The table summarizes PBEsol results from GPAW for the lattice parameter a, density and formation energy of 7 crystals of space group Pmmm that contain tungsten. Unlike the other columns, the mean atomic mass comes from the formula alone rather than from the calculations.

```
crystal,mean atomic mass (u),a (Å),density (g/cm³),formation energy (eV/atom)
Nb2WMoO8,49.5,2.7863,7.3,-2.27
WSi2GeO8,36.7,2.7466,6.6,-2.14
Nb2RuWO8,49.9,2.8534,7.4,-2.10
WMoB8,36.6,2.9497,7.2,-0.19
TiTaW6,166.5,3.1629,17.5,-0.08
Ta3NbW4,171.4,3.1998,17.2,-0.07
Ta3Nb4W,137.3,3.2546,13.2,-0.01
```

The formation energy and the lattice parameter a tend to rise together, with a higher formation energy generally accompanied by a larger lattice parameter a. Still, there are departures from the trend, such as WSi2GeO8 and Nb2WMoO8. Here WSi2GeO8 has the higher formation energy, at −2.14 eV/atom against −2.27 eV/atom, while its lattice parameter a is smaller, at 2.7466 Å against 2.7863 Å. The 3 crystals that contain tantalum have a mean lattice parameter a of 3.2058 Å, compared with 2.8340 Å for the rest. The largest lattice parameter a in the table belongs to Ta3Nb4W (3.2546 Å), and the smallest to WSi2GeO8 (2.7466 Å).

It is worth keeping in mind that such calculations say nothing about whether every one of these crystals can be made. Some are known only on paper.